The table lists the maximum atomic spin moment and gap between filled and empty levels of 12 point defects in crystals that contain silicon, calculated with HSE06 in VASP. Geometries come from a prior relaxation with LDA.

```
crystal    crystal structure                                      defect  max. spin moment of an atom (μB)  gap between filled and empty levels (eV)
TiSi2O6                 C222                                      25% Sb                              0.23                                      1.20
In2Si2O7                C2/m                                     14.3% N                              0.56                                      2.49
Si2GeN4                   Pm  Ge vacancy (site 2 of 2), cell of 27 atoms                              0.80                                      0.04
Si3Ge3N8                 P-6            N interstitial, cell of 29 atoms                              0.36                                      2.45
TiSiO4                  Cmmm                Si vacancy, cell of 23 atoms                              0.91                                      0.47
Si9Ge3N16                 P1                   C-doped, cell of 28 atoms                              0.38                                      2.33
Ge2SiN4                   Pm                   O-doped, cell of 28 atoms                              0.30                                      0.78
Si3SnO8                 Cmmm                   B-doped, cell of 24 atoms                              0.33                                      0.23
La2Si3O9              P6_3/m                  Al-doped, cell of 28 atoms                              0.28                                      0.32
Si5GeN8                  I-4                  Bi-doped, cell of 28 atoms                              0.15                                      0.84
Si3N4                  I-43d                Si vacancy, cell of 27 atoms                              0.52                                      1.32
Na4SiGeO6                 Cm  Na vacancy (site 2 of 4), cell of 23 atoms                              0.35                                      0.30
```

Sorting by maximum atomic spin moment does not produce any recognizable order in the gap between filled and empty levels. In2Si2O7 with 14.3% N shows the largest gap between filled and empty levels in the table (2.49 eV). The smallest gap between filled and empty levels belongs to the Ge vacancy in Si2GeN4 (0.04 eV).